### Computed density and volume per atom for crystals that contain phosphorus

The density and volume per atom given here for 9 crystals that contain phosphorus are results of MACE-MPA-0 calculations run in MACE 0.3.16. The mean atomic mass is fixed by the formula of each crystal.

```
crystal             density (g/cm³)  volume per atom (Å³)  mean atomic mass (u)
GaInAsP (R3m)                   4.8                25.222                  72.6
Al2InAsP2 (Cm)                  3.6                23.322                  50.9
AlGa2AsP4 (P-4m2)               3.5                21.772                  45.7
AlCuSb2P2 (C2)                  5.1                21.664                  66.0
Zn2Ge2AsP3 (C2)                 4.3                21.209                  55.5
NbP2 (C2/m)                     5.4                15.864                  51.6
Ga3BP2N2 (P-4m2)                4.7                13.826                  38.7
Fe2P3H3O9 (P6_3/m)              2.6                13.281                  20.7
GaPO4 (Pmc2_1)                  4.8                 9.463                  27.4
```

The volume per atom and the mean atomic mass tend to rise together across the table. Al2InAsP2 and AlCuSb2P2 are one exception to this tendency: Al2InAsP2 has the larger volume per atom (23.322 Å³ against 21.664 Å³), yet its mean atomic mass is lower (50.9 u against 66.0 u). The mean volume per atom is 22.881 Å³ for the 4 crystals that contain arsenic and 14.820 Å³ for the others.